**Table of maximum shift of a host atom, defect formation energy and outward shift of the neighbours for point defects in crystals that contain arsenic**

This table contains 15 point defects in crystals that contain arsenic together with their maximum shift of a host atom, defect formation energy and outward shift of the neighbours. None of the values were taken from elsewhere, since I calculated all of them with r2SCAN in VASP.

```
crystal      crystal structure                                               defect  max. shift of a host atom (Å)  defect formation energy (eV)  mean outward shift of neighbours (Å)
Ga8As7N                     R3           Ga vacancy (site 3 of 4), cell of 31 atoms                            0.8                         2.095                                  -0.2
AlGaSbAs                  P3m1                  As-on-Sb antisite, cell of 36 atoms                            0.1                        -0.757                                  -0.1
Ga3AlAs4                  P3m1           As vacancy (site 4 of 4), cell of 31 atoms                            0.3                         3.517                                  -0.1
Ca3Ag3AsP2                 P-6  P vacancy (next to 3 Ag and 6 Ca), cell of 26 atoms                            0.1                         3.708                                   0.0
AlGa3In2As6                 Cm    Al-on-As antisite (site 6 of 6), cell of 24 atoms                            0.1                         3.221                                   0.1
Sr2Au2AsP                P-6m2                   P-on-As antisite, cell of 24 atoms                            0.1                         0.000                                  -0.1
Mg4PbAs2P2              P4/mmm                  Mg-on-Pb antisite, cell of 36 atoms                            0.2                        -0.376                                   0.0
Sr3AsBr3                 Pm-3m                  Br-on-As antisite, cell of 28 atoms                            0.2                         1.398                                   0.2
RbZn4As3                P4/mmm    Zn-on-As antisite (4-fold site), cell of 32 atoms                            0.2                         2.464                                   0.0
AlGaAsP                   Pmm2                         Ga vacancy, cell of 31 atoms                            0.2                         4.447                                  -0.1
LaOs4As12                 Im-3                         As vacancy, cell of 33 atoms                            0.2                         3.064                                   0.1
Ga2AsP                     R3m                  Ga-on-As antisite, cell of 28 atoms                            0.1                         2.546                                   0.0
KHgAs                 P6_3/mmc                          K vacancy, cell of 23 atoms                            0.1                         2.479                                   0.0
Ga5As3P2                  Imm2                   As-on-P antisite, cell of 30 atoms                            0.1                         0.121                                   0.1
Al3As2P                  I-4m2   As-on-Al antisite (next to 4 As), cell of 30 atoms                            0.1                         2.785                                   0.1
```

I also checked whether the defect formation energy depends on the maximum shift of a host atom, but the values in the table show no clear link. At the top of the range for defect formation energy is the Ga vacancy in AlGaAsP with 4.447 eV, and at the bottom is the As-on-Sb antisite in AlGaSbAs with -0.757 eV. The defect energies are for neutral defects, with atoms taken from or added to the pure elements.